## Calculated volume per atom and formation energy of crystals that contain phosphorus

All values below come from PBE+D3(BJ) calculations in VASP and give the volume per atom and formation energy of 15 crystals that contain phosphorus.

```
crystal            volume per atom (Å³)  formation energy (eV/atom)
AuAsPBr (R3m)                      24.1                      0.0537
In2PCl (R3m)                       30.7                     -0.2694
B5SbP6 (Amm2)                      16.2                      0.4386
TaSbP2I2 (P-6m2)                   26.5                     -0.1863
BaPbPI (Pmm2)                      46.5                     -0.6859
WPI (P6_3mc)                       20.0                      0.0131
Ga2B4P3N3 (Amm2)                   14.1                     -0.0642
TaFeP2Cl2 (P-6m2)                  16.5                     -0.4178
NbInP2Br2 (Pm)                     24.7                     -0.3874
Ga3P3H2 (R3m)                      17.2                     -0.2081
B4PN3 (Imm2)                       10.4                     -0.5195
WMoP2F2 (P-6m2)                    14.6                     -0.4193
ZnCdP2S6 (C2)                      20.4                     -0.5088
GaB5P3N3 (Amm2)                    13.0                     -0.0462
SnPbAsP (R3m)                      32.4                      0.0919
```

No clear trend links formation energy to volume per atom in this table. At the top in formation energy stands B5SbP6 with 0.4386 eV/atom, at the bottom BaPbPI with -0.6859 eV/atom.